The table lists density and mean nearest-neighbour distance for 14 crystals that contain gallium, calculated with vdW-DF-cx in SIESTA 5.4.2. The mean atomic mass is not a calculated result. It follows from the formula.

| crystal | structure | mean atomic mass (u) | density (g/cm³) | mean nearest-neighbour distance (Å) |
|---|---|---|---|---|
| Ga3Au | Pm-3n | 101.5 | 9.23 | 2.711 |
| Lu2AlGaO6 | Cm | 54.3 | 7.68 | 1.945 |
| GaAgO2 | P6_3/mmc | 52.4 | 7.11 | 2.036 |
| GaSnTe2 | P4/mmm | 110.9 | 6.27 | 3.082 |
| Ga2InN3 | P3m1 | 49.4 | 6.26 | 1.989 |
| GaInSbN | R3m | 80.1 | 6.00 | 2.210 |
| AlGaIn2O6 | Cm | 42.2 | 5.95 | 1.936 |
| GaInBiBr | P6_3mc | 118.4 | 5.79 | 2.795 |
| Ga3In2Sb5 | I-4m2 | 104.8 | 5.44 | 2.736 |
| BaGa2H2 | P-3m1 | 55.8 | 5.41 | 1.905 |
| GaIn3As4 | P-43m | 89.2 | 5.35 | 2.569 |
| GaCuF4 | R-3m | 34.9 | 5.19 | 2.068 |
| AlGaPN | P3m1 | 35.4 | 3.70 | 2.054 |
| GaS | zinc blende | 50.9 | 3.29 | 2.555 |

As a rule, where the mean atomic mass is higher, the mean nearest-neighbour distance is larger too. Compare BaGa2H2 with GaCuF4: the mean atomic mass of BaGa2H2 is higher at 55.8 u (against 34.9 u), but its mean nearest-neighbour distance of 1.905 Å is smaller than the 2.068 Å of GaCuF4. Another case: Lu2AlGaO6 shows a higher mean atomic mass than AlGaPN does (54.3 u and 35.4 u), and still its mean nearest-neighbour distance, at 1.945 Å, is smaller than the 2.054 Å of AlGaPN. The mean nearest-neighbour distance ranges from 1.905 Å for BaGa2H2 to 3.082 Å for GaSnTe2.